Calculated distance to the site's neighbours and gap between filled and empty levels of bismuth-doped crystals

Values of distance to the site's neighbours and gap between filled and empty levels are given for 19 bismuth-doped crystals. All were obtained from HSE06 calculations performed with the unnamed code.

| crystal | crystal structure | defect | mean distance to neighbours (Å) | gap between filled and empty levels (eV) |
|---|---|---|---|---|
| Ca3SiO | Imma | Bi-doped, cell of 40 atoms | 3.42 | 0.0 |
| AuSbTe | C2/c | Bi-doped, cell of 36 atoms | 3.20 | 0.0 |
| ZnTe | wurtzite | Bi-doped, cell of 36 atoms | 3.06 | 0.0 |
| Pb7Se2S5 | P-1 | Bi-doped, cell of 28 atoms | 2.90 | 0.0 |
| Ga4SnSb2Te | I-42m | Bi-doped, cell of 32 atoms | 2.75 | 0.0 |
| TaAs | I4_1md | Bi-doped, cell of 36 atoms | 2.74 | 0.0 |
| Al2CuAgTe4 | I-4 | Bi-doped, cell of 32 atoms | 2.74 | 0.0 |
| BeSe | zinc blende | Bi-doped, cell of 54 atoms | 2.72 | 0.0 |
| Si | Cmcm | Bi-doped, cell of 60 atoms | 2.65 | 0.0 |
| MgPSe3 | – | Bi-doped, sheet, cell of 40 atoms | 2.58 | 1.3 |
| Ag3AsS4 | Pmn2_1 | Bi-doped, cell of 32 atoms | 2.46 | 1.0 |
| GaN | wurtzite | Bi-doped, cell of 36 atoms | 2.27 | 1.7 |
| Ca2Nb2O7 | Fd-3m | Bi-doped, cell of 44 atoms | 2.27 | 0.0 |
| ZrO2 | P2_1/c | Bi-doped, cell of 48 atoms | 2.26 | 1.0 |
| CaSnO3 | R-3 | Bi-doped, cell of 40 atoms | 2.22 | 1.1 |
| SiB3 | Imma | Bi-doped, cell of 64 atoms | 2.20 | 0.0 |
| Ta2O5 | C2/c | Bi-doped, cell of 28 atoms | 2.07 | 3.3 |
| BaSc2Se4O12 | P-1 | Bi-doped, cell of 38 atoms | 2.02 | 1.2 |
| ScVO4 | I4_1/a | Bi-doped, cell of 24 atoms | 1.98 | 3.6 |

The table shows a tendency for the gap between filled and empty levels and the distance to the site's neighbours to vary in opposite directions. Bi-doped MgPSe3 departs from this tendency: its gap between filled and empty levels is larger than that of Bi-doped SiB3 (1.3 eV against 0.0 eV), yet its distance to the site's neighbours is larger (2.58 Å against 2.20 Å).

The mean distance to the site's neighbours is 2.94 Å for the 4 crystals that contain tellurium and 2.45 Å for the rest. Bi-doped Ca3SiO has the largest distance to the site's neighbours in the table, 3.42 Å. The smallest value, 1.98 Å, belongs to Bi-doped ScVO4.